## Crystals of space group P3m1 that contain sulfur: calculated formation energy and volume per atom

Using VASP at the PBE+D3(BJ) level, we calculated the formation energy and volume per atom of 7 crystals of space group P3m1 that contain sulfur. The results are tabulated below. The mean atomic mass column is taken from the formula rather than from the calculations.

```
crystal     formation energy (eV/atom)  volume per atom (Å³)  mean atomic mass (u)
Cd2Hg2TeS3                     −0.3327                  27.8                   106
ReSeS                          −0.2411                  17.9                    99
ReW3Se4S4                      −0.6123                  18.5                    98
ScAuSeS                        −0.9128                  23.6                    88
YAuS2                          −1.1281                  23.6                    87
Ga8Te4Se3S                     −0.4131                  26.8                    84
TiMoSeS3                       −1.0489                  18.3                    53
```

- In terms of formation energy, the extremes are ReSeS (−0.2411 eV/atom) and YAuS2 (−1.1281 eV/atom).
- As a rule, though not in every case, the mean atomic mass is higher where the formation energy is higher.
- For Ga8Te4Se3S and ScAuSeS the pattern is reversed: Ga8Te4Se3S has the higher formation energy (−0.4131 eV/atom vs −0.9128 eV/atom) but the lower mean atomic mass (84 u vs 88 u).